What follows are calculated density of states near the Fermi level, density and mean nearest-neighbour distance for 8 crystals that contain tungsten. I did the calculations in Quantum ESPRESSO at the LDA level. Keep in mind that the mean atomic mass is not a computed result. It is fixed by the composition.

| crystal | structure | mean atomic mass (u) | DOS within 0.2 eV of the Fermi level (states/eV per atom) | density (g/cm³) | mean nearest-neighbour distance (Å) |
|---|---|---|---|---|---|
| IrWO4 | Cmmm | 73.34 | 0.269 | 11.358 | 1.9534 |
| NiW2B2 | Immm | 89.60 | 0.299 | 14.916 | 2.0718 |
| VW2CN2 | P3m1 | 76.44 | 0.336 | 13.382 | 2.1185 |
| WClO2 | P4/mmm | 62.82 | 0.337 | 6.155 | 2.0100 |
| WSi2 | fluorite | 80.00 | 0.732 | 8.179 | 2.5107 |
| CoWGe | P3_112 | 105.13 | 0.811 | 13.424 | 2.4936 |
| WS | WC type | 107.95 | 0.815 | 12.932 | 2.4534 |
| CoWSi | half-Heusler | 90.29 | 1.357 | 11.030 | 2.3659 |

There is a loose tendency for crystals with a larger mean nearest-neighbour distance to have a higher density of states near the Fermi level too. An exception I noticed is WSi2: its mean nearest-neighbour distance of 2.5107 Å is above the 2.3659 Å of CoWSi, but its density of states near the Fermi level, 0.732 states/eV per atom, is lower than the 1.357 states/eV per atom I get for CoWSi.